This table gives calculated values, not measured ones: the elastic constant C12, elastic constant C11 and mean nearest-neighbour distance of 10 crystals with the antifluorite structure, obtained with PET-OMat-S in UPET.

| crystal | C12 (GPa) | C11 (GPa) | mean nearest-neighbour distance (Å) |
|---|---|---|---|
| Al2Co | 88 | 175.15 | 2.450 |
| Cu2Ru | 126 | 112.92 | 2.479 |
| Ga2Pt | 82 | 114.21 | 2.607 |
| Mg2Si | 28 | 126.90 | 2.757 |
| Cd2Pt | 75 | 95.41 | 2.799 |
| In2Pt | 73 | 112.66 | 2.800 |
| Hg2Pt | 74 | 101.67 | 2.826 |
| In2Si | 45 | 53.47 | 2.938 |
| Cd2Pb | 32 | 8.41 | 3.105 |
| Ca2Sn | 14 | 63.42 | 3.277 |

Ranking the crystals by elastic constant C11 and by mean nearest-neighbour distance gives broadly opposite orders, with a higher elastic constant C11 usually meaning a smaller mean nearest-neighbour distance. Mg2Si departs from this tendency: its elastic constant C11 is higher than that of Cu2Ru (126.90 GPa against 112.92 GPa), yet its mean nearest-neighbour distance is larger (2.757 Å against 2.479 Å). Ca2Sn has the largest mean nearest-neighbour distance in the table, at 3.277 Å, and Al2Co the smallest, at 2.450 Å.